The table below lists the bulk modulus, lattice parameter a and Young's modulus of 14 crystals of the Cu3Au type, which we calculate with PET-OMat-S in UPET.

<table>
<tr><th>crystal</th><th>bulk modulus (GPa)</th><th>a (Å)</th><th>Young's modulus (GPa)</th></tr>
<tr><td>Cd3Mo</td><td>115</td><td>4.2400</td><td>142.54</td></tr>
<tr><td>AlPt3</td><td>217</td><td>3.9180</td><td>209.61</td></tr>
<tr><td>ScPd3</td><td>141</td><td>4.0069</td><td>137.99</td></tr>
<tr><td>AlCo3</td><td>171</td><td>3.5720</td><td>119.58</td></tr>
<tr><td>Co3Pt</td><td>118</td><td>3.6515</td><td>234.71</td></tr>
<tr><td>La3Al</td><td>36</td><td>4.9779</td><td>46.74</td></tr>
<tr><td>FeCu3</td><td>131</td><td>3.6320</td><td>109.24</td></tr>
<tr><td>Ru3W</td><td>291</td><td>3.8588</td><td>395.43</td></tr>
<tr><td>MgZr3</td><td>71</td><td>4.4749</td><td>92.53</td></tr>
<tr><td>TaRu3</td><td>257</td><td>3.8965</td><td>297.76</td></tr>
<tr><td>Mn3Ge</td><td>165</td><td>3.6563</td><td>182.68</td></tr>
<tr><td>TiAl3</td><td>101</td><td>3.9791</td><td>159.45</td></tr>
<tr><td>Pt3Pb</td><td>173</td><td>4.1279</td><td>112.15</td></tr>
<tr><td>Ac3La</td><td>23</td><td>5.5593</td><td>22.30</td></tr>
</table>

The table shows a general tendency for the bulk modulus to increase along with the Young's modulus, although not in every case. An exception is Co3Pt: its Young's modulus of 234.71 GPa is higher than that of Pt3Pb (112.15 GPa), while its bulk modulus of 118 GPa is lower than that of Pt3Pb (173 GPa). The bulk modulus ranges from 23 GPa for Ac3La to 291 GPa for Ru3W.